# Computed lattice parameter b, lattice parameter a and band gap for a set of crystals of space group P2/m that contain copper

CP2K calculations at the LDA level supplied the lattice parameter b, lattice parameter a and band gap of the 7 crystals of space group P2/m that contain copper collected here.

| crystal | b (Å) | a (Å) | band gap (eV) |
|---|---|---|---|
| AlCu | 2.7254 | 4.279 | 0.000 |
| ScAlCu2O4 | 2.9897 | 5.222 | 1.992 |
| AlGaCu2O4 | 2.8805 | 5.006 | 1.465 |
| AlNiCu2 | 2.6665 | 4.122 | 0.000 |
| Al3Cu2Ag | 2.8045 | 4.424 | 0.000 |
| InCuBr4 | 3.8255 | 5.994 | 0.217 |
| InCuI4 | 4.0664 | 6.588 | 0.000 |

Not a single crystal breaks rank: the order by lattice parameter b is the order by lattice parameter a. At the top stands InCuI4, whose lattice parameter a of 6.588 Å is the largest in the table. At the other end lies AlNiCu2, at 4.122 Å.

With LDA, calculated band gaps usually come out smaller than in measurements.